For 11 elemental crystals, the table gives the Young's modulus and Debye temperature as we calculate them with PBE, using VASP.

```
crystal,structure,Young's modulus (GPa),elastic Debye temperature (K)
C,diamond,1110.45,2210
Cu,hcp,132.76,347
Ge,P4_32_12,101.28,326
Au,hcp,65.19,146
Sb,Pm-3m,60.21,197
Sc,fcc,59.06,312
Sn,P6_3/mmc,53.40,198
Se,P3_221,15.67,128
Tl,bcc,15.62,77
Sr,fcc,15.61,132
Ba,bcc,14.21,105
```

Sorting the rows by Young's modulus shows that the Debye temperature mostly grows along with it, so a higher Young's modulus tends to mean a higher Debye temperature. Au and Sc go against this tendency: Au has the higher Young's modulus (65.19 GPa against 59.06 GPa), yet its Debye temperature is lower, 146 K against 312 K.